Using the unnamed code at the HSE06 level, I obtained the volume per atom and band gap for 9 crystals that contain germanium, as tabulated below.

| crystal | structure | volume per atom (Å³) | band gap (eV) |
|---|---|---|---|
| CoPtSiGe | Pmc2_1 | 13.6 | 0.00 |
| Si3Ge2SnN8 | Cc | 12.0 | 4.33 |
| SrGeO3 | cubic perovskite | 10.9 | 2.08 |
| TaMoSi2Ge2 | Amm2 | 14.6 | 0.00 |
| Si3GeSn2N8 | Cc | 12.6 | 3.50 |
| GeSn3 | I-42d | 25.1 | 0.00 |
| Si4GeC3 | P-43m | 12.6 | 0.00 |
| WMoSi2Ge2 | Amm2 | 14.1 | 0.00 |
| GeC | P6_3mc | 11.9 | 2.98 |

I observe a tendency for the band gap to decrease as the volume per atom increases, with some exceptions. An exception: Si3Ge2SnN8 has a larger volume per atom than SrGeO3 (12.0 Å³ against 10.9 Å³), yet its band gap of 4.33 eV is larger than the 2.08 eV of SrGeO3. GeSn3 shows the largest volume per atom in the table, 25.1 Å³, while SrGeO3 shows the smallest, 10.9 Å³.